## Films that contain oxygen: minimum direct gap, ionisation energy and mean nearest-neighbour distance

Each of the 15 films that contain oxygen below appears with its minimum direct gap, ionisation energy and mean nearest-neighbour distance. The values come from calculations with PBEsol in Quantum ESPRESSO.

```
crystal,crystal structure,film,minimum direct gap (eV),ionisation energy (eV),mean nearest-neighbour distance (Å)
ScInO3(0001),R-3,4.8 Å,2.193,5.422,2.01
SiO2(001),P4_32_12,7.0 Å,3.611,8.061,1.58
ZrO2(001),Pnma,12.9 Å,3.460,7.617,2.08
ZnCdO2(11-20),R3m,10.1 Å,0.665,5.722,1.98
Al4GeO8(001),C2/m,7.6 Å,1.874,6.665,1.79
SiGeO4(100),Cmmm,12.1 Å,2.857,8.057,1.77
TiO2(001),Pnma,18.0 Å,2.811,6.649,1.83
SnSiO4(010),P2_1/c,6.8 Å,2.056,7.887,1.78
LaScO3(10-10),P6_3/mmc,6.5 Å,3.662,5.646,2.09
ZrHfO4(010),Pc,10.1 Å,3.522,7.091,2.05
RbKCu2O4(010),Amm2,11.7 Å,0.731,3.730,2.03
Au2O3(010),Fdd2,9.6 Å,0.263,6.540,1.97
Mg4CdO5(010),Immm,6.5 Å,2.239,5.043,2.13
Ca2SnO4(010),Pbam,9.7 Å,2.782,5.213,2.12
SrZrO3(001),Pnma,11.5 Å,3.779,5.843,2.11
```

The ionisation energy and the mean nearest-neighbour distance mostly move in opposite directions in this table. Compare ZrO2(001) with ZnCdO2(11-20): the ionisation energy of ZrO2(001), 7.617 eV, exceeds that of ZnCdO2(11-20), 5.722 eV, yet the mean nearest-neighbour distance of ZrO2(001), 2.08 Å, is larger than the 1.98 Å of ZnCdO2(11-20). Averaged over the 3 crystals that contain silicon, the ionisation energy comes to 8.002 eV, compared with 5.932 eV for the rest. Of all entries, SiO2(001) shows the highest ionisation energy (8.061 eV), while RbKCu2O4(010) shows the lowest (3.730 eV).